# Table of density of states near the Fermi level, density and mean nearest-neighbour distance for crystals that contain tantalum

For 13 crystals that contain tantalum we computed the density of states near the Fermi level, density and mean nearest-neighbour distance with r2SCAN+SOC in the unnamed plane-wave code, and the results are collected in the table. The mean atomic mass is included for reference and is simply worked out from the formula of each crystal.

\begin{tabular}{lrrrrr}
\hline
crystal & structure & DOS within 0.2 eV of the Fermi level (states/eV per atom) & density (g/cm³) & mean atomic mass (u) & mean nearest-neighbour distance (Å) \\
\hline
SrTaO3 & cubic perovskite & 0.23 & 8.0 & 63.31 & 2.1828 \\
ZrTaAlC & P6\_3mc & 0.32 & 8.3 & 77.79 & 2.3818 \\
TiTaC2 & P-6m2 & 0.27 & 8.4 & 63.21 & 2.1091 \\
TaNbP2 & Pmma & 0.56 & 8.7 & 83.95 & 2.5334 \\
TaV2Ge6 & C222 & 0.47 & 8.8 & 79.85 & 2.5908 \\
TaSiSb & P4/nmm & 0.19 & 10.1 & 110.27 & 2.6990 \\
TaGe2 & P6\_222 & 0.34 & 11.3 & 108.74 & 2.6592 \\
HfTaVN3 & P-6 & 0.32 & 11.4 & 75.40 & 2.0984 \\
TaW2Ge6 & C222 & 0.32 & 11.8 & 109.38 & 2.6329 \\
Ta3C2 & P-3m1 & 0.48 & 14.7 & 113.37 & 2.1759 \\
TaRu & Cmmm & 0.80 & 14.9 & 141.01 & 2.7028 \\
Ta2C & CdI2 type & 0.20 & 15.0 & 124.64 & 2.1881 \\
TaW & Fd-3m & 0.75 & 18.1 & 182.39 & 2.7925 \\
\hline
\end{tabular}

TaW has the highest density in the table, at 18.1 g/cm³, and SrTaO3 has the lowest density, at 8.0 g/cm³. A higher density is usually found in the crystals with a higher mean atomic mass, although not in every case. An example that breaks the trend is TaNbP2, which has a higher mean atomic mass than HfTaVN3 (83.95 u and 75.40 u) but a density that is lower (8.7 g/cm³ and 11.4 g/cm³). It can seem odd that TaNbP2 is less dense than HfTaVN3 while having heavier atoms. The explanation is the volume per atom, 16.09 Å³ for TaNbP2 against 10.96 Å³ for HfTaVN3.